Mean nearest-neighbour distance, density, formation energy and effective electron mass of crystals that contain zinc

What follows are the calculated mean nearest-neighbour distance, density, formation energy and effective electron mass of 15 crystals that contain zinc. The method was PBEsol, and the program was GPAW 26.7.0.

```
crystal,structure,mean nearest-neighbour distance (Å),density (g/cm³),formation energy (eV/atom),electron mass (mₑ)
ZnTeO4,F-43m,1.8182,2.74,-0.92,0.29
TiZn2GeO6,R3,1.9060,5.84,-2.01,1.55
MgZn3O4,P3m1,1.9711,4.99,-1.76,0.20
Na2ZnPbO4,C222_1,2.0484,5.09,-1.29,0.29
CaZn3F8,Pm-3m,2.1948,4.86,-2.58,0.43
MgZn5S6,P3m1,2.3292,3.81,-0.92,0.18
ZnGeP2,I-42d,2.3405,4.20,-0.21,0.35
Zn8TeSeS6,Cm,2.3421,4.65,-0.72,0.15
MgZn2S3,I-4m2,2.3464,3.43,-1.02,0.19
Zn2Be2Te2SeS,P3m1,2.3611,4.95,-0.46,0.25
Zn6TeSe3S2,P3m1,2.3950,5.14,-0.64,0.11
MgZnCd2S4,Cm,2.4023,4.05,-0.87,0.17
Zn4Te3S,Cm,2.4754,5.51,-0.47,0.12
MgZnSe2,R-3m,2.6628,5.33,-0.81,0.22
ZnCd5Te6,P31m,2.7273,5.88,-0.38,0.06
```

Look down the table, and a pattern appears. A higher formation energy generally goes with a larger mean nearest-neighbour distance. The tendency does not hold for ZnGeP2 and MgZnSe2. Of the two, ZnGeP2 has the higher formation energy, at −0.21 eV/atom compared with −0.81 eV/atom. But its mean nearest-neighbour distance of 2.3405 Å is smaller than the 2.6628 Å of MgZnSe2. Among the crystals, 6 contain tellurium. Their mean formation energy is −0.60 eV/atom, compared with −1.27 eV/atom for the others. The formation energy spans a range from −2.58 eV/atom for CaZn3F8 to −0.21 eV/atom for ZnGeP2.